This page gives calculated formation energy and density of states near the Fermi level for 9 crystals of three elements. The calculations were done in Quantum ESPRESSO 7.5 at the PBEsol level. Keep in mind that the mean atomic mass is worked out from the formula alone.

| crystal | structure | formation energy (eV/atom) | mean atomic mass (u) | DOS within 0.2 eV of the Fermi level (states/eV per atom) |
|---|---|---|---|---|
| ZrVH3 | Cmcm | -0.3388 | 29 | 0.57 |
| TiMoSi4 | F222 | -0.6147 | 43 | 0.36 |
| Y2GeO4 | I4/mmm | -2.3198 | 45 | 0.28 |
| Nb4As3C | Pmmm | -0.2727 | 76 | 0.76 |
| Ga3AgSn | R3m | 0.0290 | 87 | 0.36 |
| PdIrSi2 | P2_1/m | -0.7102 | 89 | 0.24 |
| CdCu2Pb | Heusler | 0.2582 | 112 | 0.32 |
| GePb3C2 | Imm2 | 1.1519 | 120 | 0.16 |
| LiCdPt6 | P4/mmm | -0.2695 | 161 | 0.71 |

In this table the density of states near the Fermi level and the mean atomic mass do not seem to be related in any clear way. The highest density of states near the Fermi level in the table belongs to Nb4As3C (0.76 states/eV per atom), the lowest density of states near the Fermi level to GePb3C2 (0.16 states/eV per atom).